### Results for crystals that contain iridium: maximum atomic spin moment, density of states near the Fermi level and degree of spin polarisation near the Fermi level

Entries: 7 crystals that contain iridium. Columns: maximum atomic spin moment, density of states near the Fermi level and degree of spin polarisation near the Fermi level, as calculated with revPBE in FLEUR MaX-R8.1. These calculations use structures previously relaxed with PBE. Only the mean atomic mass is not computed here. It is derived from the formula.

| crystal | max. spin moment of an atom (μB) | DOS within 0.2 eV of the Fermi level (states/eV per atom) | degree of spin polarisation (%) | mean atomic mass (u) |
|---|---|---|---|---|
| IrRu (CsCl type) | 0.637 | 1.71 | 3.47 | 146.6 |
| Co2NiIr (Pmmm) | 1.634 | 1.51 | 29.69 | 92.2 |
| CrIr3 (Cu3Au type) | 1.784 | 0.73 | 41.99 | 157.2 |
| Co3Ir (Pmm2) | 1.845 | 1.08 | 21.86 | 92.3 |
| FeNiIr2 (P4/mmm) | 2.646 | 1.22 | 21.05 | 124.7 |
| FeIr3 (Cu3Au type) | 2.829 | 1.19 | 34.09 | 158.1 |
| Mn2PdIr (P4/mmm) | 3.740 | 0.70 | 48.19 | 102.1 |

Crystals with a larger maximum atomic spin moment mostly have a lower density of states near the Fermi level. FeNiIr2 and CrIr3 run against this: FeNiIr2 has the larger maximum atomic spin moment (2.646 μB against 1.784 μB), yet its density of states near the Fermi level is higher, 1.22 states/eV per atom against 0.73 states/eV per atom. The maximum atomic spin moment is largest for Mn2PdIr and smallest for IrRu, at 3.740 μB and 0.637 μB.